Table of density and volume per atom: crystals of space group R-3m that contain selenium

This table holds the density and volume per atom of 8 crystals of space group R-3m that contain selenium, calculated with rev-vdW-DF2 in Quantum ESPRESSO 7.5. The mean atomic mass needs no calculation beyond the formula itself.

| crystal | density (g/cm³) | mean atomic mass (u) | volume per atom (Å³) |
|---|---|---|---|
| BSe | 4.5 | 45 | 16.4 |
| GaSe | 4.9 | 74 | 25.0 |
| Ga2Te2Se | 6.3 | 95 | 25.0 |
| Bi2Sb2Se3 | 7.2 | 128 | 29.6 |
| HfSe2 | 7.2 | 112 | 25.8 |
| GeBi2Se4 | 7.4 | 115 | 25.8 |
| Bi2TeSe2 | 7.6 | 141 | 30.8 |
| TaSe2 | 8.4 | 113 | 22.3 |

I get the largest volume per atom for Bi2TeSe2, at 30.8 Å³, and the smallest volume per atom for BSe, at 16.4 Å³. Sorting by volume per atom roughly sorts by mean atomic mass too, since larger volumes per atom tend to come with higher mean atomic masses. I note GaSe against TaSe2 as an exception: the volume per atom is 25.0 Å³ vs. 22.3 Å³, so the volume per atom of GaSe is larger, while its mean atomic mass, 74 u, is lower than the 113 u I get for TaSe2. Among the entries, 3 crystals contain bismuth. Their mean volume per atom is 28.7 Å³, while the others average 22.9 Å³.